Calculations with revPBE+D3(BJ) in Quantum ESPRESSO 7.5 gave the minimum direct gaps of 8 crystals that contain fluorine. The table shows the results. A separate relaxation with PBE gave the crystal structures used here. The formula alone gives the mean atomic mass. No calculation is needed for it.

```
crystal           mean atomic mass (u)  minimum direct gap (eV)
CdF2 (fluorite)                   50.1                      3.6
NaBe2BO3F2 (R32)                  15.3                      6.0
Ca3MgF8 (Cmmm)                    24.7                      6.8
CsBe2BO3F2 (R32)                  27.5                      6.3
KBe2BO3F2 (R32)                   17.1                      6.4
Ca3ZnF8 (Cmmm)                    28.1                      5.4
RbBe2BO3F2 (R32)                  22.3                      6.3
KNaZn2F6 (Fm-3m)                  30.7                      3.7
```

Of all crystals here, Ca3MgF8 has the largest minimum direct gap, with 6.8 eV. At the other end is CdF2, with 3.6 eV. The minimum direct gap and the mean atomic mass tend to move in opposite directions. A larger minimum direct gap usually goes with a lower mean atomic mass. Ca3MgF8 and NaBe2BO3F2 break the pattern. The minimum direct gap is 6.8 eV for Ca3MgF8 and 6.0 eV for NaBe2BO3F2. The mean atomic mass is 24.7 u for Ca3MgF8 and 15.3 u for NaBe2BO3F2, so that of Ca3MgF8 is higher. Crystals that contain boron number 4. On average their minimum direct gap is 6.2 eV, against 4.9 eV for the others.